## Calculated volume per atom, formation energy and density of crystals that contain silver

For 7 crystals that contain silver I calculated the volume per atom, formation energy and density with PBEsol, using VASP 6.6.1, and the following table sets out the results.

```json
[
  {"crystal": "Ag2HgSnSe3S", "structure": "Cm", "volume per atom (Å³)": 26.45, "formation energy (eV/atom)": -0.2117, "density (g/cm³)": 6.310},
  {"crystal": "CeGa2Ag2", "structure": "I4/mmm", "volume per atom (Å³)": 19.57, "formation energy (eV/atom)": -0.3343, "density (g/cm³)": 8.404},
  {"crystal": "AgAu2PdSn16", "structure": "P2", "volume per atom (Å³)": 24.58, "formation energy (eV/atom)": -0.1451, "density (g/cm³)": 8.471},
  {"crystal": "In3NiAg", "structure": "P3m1", "volume per atom (Å³)": 19.46, "formation energy (eV/atom)": -0.0847, "density (g/cm³)": 8.721},
  {"crystal": "InAg9AuSn", "structure": "Pm", "volume per atom (Å³)": 17.51, "formation energy (eV/atom)": -0.0427, "density (g/cm³)": 11.075},
  {"crystal": "In4AgAu3", "structure": "R3", "volume per atom (Å³)": 20.68, "formation energy (eV/atom)": -0.1544, "density (g/cm³)": 11.625},
  {"crystal": "Ag3Au3Sb2", "structure": "R3m", "volume per atom (Å³)": 18.98, "formation energy (eV/atom)": 0.1053, "density (g/cm³)": 12.667}
]
```

Of the crystals in the table, Ag3Au3Sb2 has the highest formation energy (0.1053 eV/atom) and CeGa2Ag2 the lowest (-0.3343 eV/atom). On the whole, crystals with a higher density also have a higher formation energy, though the rule is not strict. Not every pair fits. For In4AgAu3 and In3NiAg the density is 11.625 g/cm³ and 8.721 g/cm³, the formation energy -0.1544 eV/atom and -0.0847 eV/atom, so In4AgAu3 has the lower formation energy in spite of its higher density.